For 10 crystals that contain copper, the density of states near the Fermi level and Fermi velocity were obtained from r2SCAN calculations carried out with GPAW 26.7.0, and the results are collected in the following table. The crystal structures used in these calculations had previously been relaxed with PBEsol. Unlike the other columns, the mean atomic mass is determined by the formula alone and was not calculated.

| crystal | DOS within 0.2 eV of the Fermi level (states/eV per atom) | mean Fermi velocity (×10⁵ m/s) | mean atomic mass (u) |
|---|---|---|---|
| CuO (rock salt) | 0.711 | 4.74 | 39.77 |
| Al2CuRu (P4/mmm) | 0.278 | 7.11 | 54.64 |
| AlCu2Ag (F-43m) | 0.251 | 12.99 | 65.49 |
| AlCuTe2 (R-3m) | 0.396 | 5.71 | 86.43 |
| Cu3Ir (I4/mmm) | 0.718 | 2.47 | 95.71 |
| AlCuPtRh (F-43m) | 0.591 | 4.50 | 97.13 |
| HfInCu2 (Heusler) | 0.292 | 8.00 | 105.10 |
| CuIr (P4/mmm) | 1.444 | 3.61 | 127.88 |
| CuHgPt2 (Heusler) | 0.235 | 8.35 | 163.57 |
| CuPt2Pb (Heusler) | 0.468 | 7.91 | 165.23 |

At the upper end of the range of densities of states near the Fermi level stands CuIr with 1.444 states/eV per atom, and at the lower end CuHgPt2 with 0.235 states/eV per atom. A higher density of states near the Fermi level is usually accompanied by a lower Fermi velocity in this table. Not every crystal fits. CuO has a higher density of states near the Fermi level than AlCuPtRh (0.711 states/eV per atom against 0.591 states/eV per atom), but a higher Fermi velocity (4.74 ×10⁵ m/s against 4.50 ×10⁵ m/s).